Below are 11 crystals that contain sulfur with their band gaps. The values come from RPBE calculations run in the unnamed code. Unlike the other columns, the mean atomic mass needs no calculation. The formula fixes it.

```
crystal     structure  band gap (eV)  mean atomic mass (u)
Rb2S     antifluorite            2.4                  67.7
ZnS            P6_3mc            2.0                  48.7
TaS2        CdI2 type            0.0                  81.7
Li2S     antifluorite            3.6                  15.3
PbS         rock salt            0.7                 119.6
SiS2             Ibam            3.3                  30.7
Na2S     antifluorite            2.7                  26.0
HgS       zinc blende            0.0                 116.3
KNi2S2         I4/mmm            0.0                  44.1
CdS          wurtzite            1.2                  72.2
CdS       zinc blende            1.1                  72.2
```

There is a broad trend in the table. A larger band gap tends to go with a lower mean atomic mass, though not in every case. CdS (wurtzite) and KNi2S2 go against this. Although CdS (wurtzite) has the larger band gap of the two (1.2 eV and 0.0 eV), its mean atomic mass of 72.2 u is higher than the 44.1 u of KNi2S2. The tendency also fails for PbS and TaS2. With 0.7 eV against 0.0 eV, PbS has the larger band gap, but its mean atomic mass is higher: 119.6 u compared with 81.7 u for TaS2.